For 6 crystals of space group Pm-3m, Poisson's ratio, static permittivity, longitudinal speed of sound and formation energy were computed at the PBEsol level using Quantum ESPRESSO and are summarized in the table.

| crystal | Poisson's ratio | static relative permittivity | longitudinal speed of sound (km/s) | formation energy (eV/atom) |
|---|---|---|---|---|
| Rb4Br3Cl | 0.29 | 5.7 | 2.7 | -1.8942 |
| CsK3Cl4 | 0.29 | 6.9 | 3.5 | -1.9743 |
| Rb4ICl3 | 0.28 | 7.4 | 2.8 | -1.8663 |
| Cs3RbF4 | 0.31 | 11.0 | 3.0 | -2.6668 |
| Mg3PCl3 | 0.23 | 14.5 | 6.5 | -1.4385 |
| Na4H3Cl | 0.21 | 26.2 | 5.5 | -0.5600 |

Among the listed crystals, formation energy is highest for Na4H3Cl (-0.5600 eV/atom) and lowest for Cs3RbF4 (-2.6668 eV/atom). Crystals with a higher formation energy tend to have a lower Poisson's ratio. For the subset of 3 crystals that contain rubidium, the mean formation energy is -2.1424 eV/atom. For the remaining crystals it is -1.3243 eV/atom.